For 16 point defects in crystals that contain silicon, the change in volume per atom and density of states near the Fermi level given below were calculated with PBEsol using VASP.

| crystal | crystal structure | defect | change in volume (%) | DOS within 0.4 eV of the Fermi level (states/eV per atom) |
|---|---|---|---|---|
| PtSi | Pnma | 25% Ge | 2.233 | 0.25 |
| Mo2Si3Ge | Amm2 | 8.33% In | 2.733 | 0.20 |
| TiMoSi4 | F222 | W-doped, cell of 36 atoms | 0.027 | 0.37 |
| NiSi2 | fluorite | 12.5% Cu | 1.653 | 0.30 |
| SiSn2Pb | Pmm2 | 12.5% In | −0.923 | 0.16 |
| CoNi2Si6 | P-3m1 | As-doped, cell of 36 atoms | 1.231 | 0.23 |
| Pd2Pt2Si3Ge | Pm | 16.7% Ga | 0.472 | 0.24 |
| PdSi | Pnma | Au-doped, cell of 32 atoms | 0.924 | 0.29 |
| Co3PtSi4 | R3 | 25% Ni | −0.385 | 0.94 |
| Si5GeC4 | Cm | N-doped, cell of 30 atoms | −0.579 | 0.14 |
| TiMoSi2 | Pmn2_1 | 25% Zr | 2.701 | 0.56 |
| TaSiC2 | P3m1 | 8.33% In | 0.677 | 0.24 |
| ZrHfSi2 | Amm2 | Ge-doped, cell of 24 atoms | 0.489 | 0.32 |
| W2SiGeO8 | Cmmm | 12.5% N | 0.396 | 0.19 |
| Si3Ge4Sn | P3m1 | Bi-doped, cell of 32 atoms | 0.799 | 0.15 |
| W3MoSi8 | Cmmm | As-doped, cell of 24 atoms | 0.974 | 0.17 |

Co3PtSi4 with 25% Ni shows the highest density of states near the Fermi level in the table (0.94 states/eV per atom), while N-doped Si5GeC4 shows the lowest density of states near the Fermi level (0.14 states/eV per atom). Across the table, the density of states near the Fermi level and the change in volume per atom vary without a recognizable connection. A mean density of states near the Fermi level of 0.48 states/eV per atom applies to the 3 crystals that contain platinum, while the rest average 0.26 states/eV per atom.